**Table of effective electron masses for crystals of space group I-4**

I calculated the effective electron masses of 6 crystals of space group I-4 with rSCAN, using VASP 6.6.1, and collect the results in the table below. The structures used here had been relaxed with r2SCAN in advance. Unlike the other columns, the mean atomic mass is not a result of the calculations but is fixed by the formula.

```
crystal     electron mass (mₑ)  mean atomic mass (u)
Hf2SiGeO8                 1.42                  48.8
In2CdS4                   0.21                  67.2
ZrHfSiGeO8                2.92                  41.5
GaPO4                     0.55                  27.4
AlInAg2Te4                0.10                 108.5
In2CdSe4                  0.15                  94.0
```

As a rule, though not without exception, a crystal with a higher mean atomic mass has a smaller effective electron mass here. The trend breaks down for Hf2SiGeO8 relative to GaPO4. Its mean atomic mass is higher, at 48.8 u against 27.4 u, but its effective electron mass is larger, at 1.42 mₑ against 0.55 mₑ.